# Table of gap between filled and empty levels, outward shift of the neighbours and maximum shift of a host atom for point defects in crystals that contain selenium

The table lists the gap between filled and empty levels, outward shift of the neighbours and maximum shift of a host atom of 12 point defects in crystals that contain selenium. All values were calculated with PBE in the unnamed plane-wave code.

| crystal | crystal structure | defect | gap between filled and empty levels (eV) | mean outward shift of neighbours (Å) | max. shift of a host atom (Å) |
|---|---|---|---|---|---|
| Cd6TeSe4S | P3m1 | Cd vacancy (site 3 of 6), cell of 35 atoms | 0.000 | -0.17 | 0.296 |
| Sn2SeS3 | – | S-on-Sn antisite (next to 4 S and 2 Se), sheet, cell of 36 atoms | 1.181 | -0.12 | 0.125 |
| Zn5TeSe3S | Imm2 | Se vacancy (site 2 of 3), cell of 29 atoms | 1.286 | -0.10 | 0.775 |
| Pt4Se7S | – | Pt vacancy (site 3 of 3), sheet, cell of 23 atoms | 0.190 | -0.09 | 0.680 |
| Zn2SeS | P-4m2 | S-on-Se antisite, cell of 32 atoms | 1.500 | -0.09 | 0.088 |
| ZrSnSe2S2 | – | S-on-Se antisite, sheet, cell of 36 atoms | 0.086 | -0.03 | 0.181 |
| TiSn3SeS7 | – | Se-on-S antisite (site 3 of 5), sheet, cell of 36 atoms | 0.495 | 0.01 | 0.037 |
| Zr2TeSeS2 | – | Te-on-Se antisite, sheet, cell of 36 atoms | 0.031 | 0.03 | 0.039 |
| MgCdSeS | P3m1 | Mg vacancy, cell of 35 atoms | 0.000 | 0.04 | 0.260 |
| Cd2Hg2SeS3 | R3m | Se-on-S antisite (site 2 of 3), cell of 32 atoms | 0.000 | 0.08 | 0.084 |
| Cd8TeSe3S4 | Pm | Te-on-Cd antisite (site 3 of 8), cell of 32 atoms | 0.083 | 0.13 | 0.307 |
| Cd3Te2Se | P3m1 | Cd-on-Se antisite, cell of 24 atoms | 0.111 | 0.17 | 0.388 |

In this table, the gap between filled and empty levels and the maximum shift of a host atom show no clear relation.